For 10 crystals of space group P-6m2, the volume per atom and density were calculated with rev-vdW-DF2 in CP2K 2026.2, and the table gathers the results. The mean atomic mass column is read off the formula, not computed in the runs.

| crystal | volume per atom (Å³) | density (g/cm³) | mean atomic mass (u) |
|---|---|---|---|
| HfTaSe4 | 23.2 | 8.1 | 112.55 |
| WMoAs2I2 | 22.8 | 8.3 | 113.91 |
| ScNbI2N2 | 20.2 | 5.7 | 69.95 |
| CaLuH2N | 20.1 | 3.8 | 46.21 |
| ScTaP2Cl2 | 19.2 | 5.2 | 59.79 |
| ReMo3S8 | 18.0 | 5.6 | 60.88 |
| W3MoS8 | 17.9 | 7.0 | 75.33 |
| NbPF | 15.9 | 5.0 | 47.63 |
| B2AsN | 13.4 | 3.4 | 27.64 |
| TaV2N3 | 9.4 | 9.6 | 54.14 |

The largest volume per atom in the table belongs to HfTaSe4, at 23.2 Å³, and the smallest volume per atom to TaV2N3, at 9.4 Å³. Sorting the table by volume per atom reveals a broad trend: crystals with a larger volume per atom mostly have a higher mean atomic mass too.

CaLuH2N and W3MoS8 do not fit the pattern. The volume per atom of CaLuH2N, 20.1 Å³, is larger than that of W3MoS8, 17.9 Å³, but its mean atomic mass is lower: 46.21 u versus 75.33 u. Splitting the table helps: the 4 entries that contain nitrogen average 15.8 Å³ in volume per atom, the remaining ones 19.5 Å³. Whether every crystal here can actually be made is a question these calculations cannot answer, and some are known only on paper.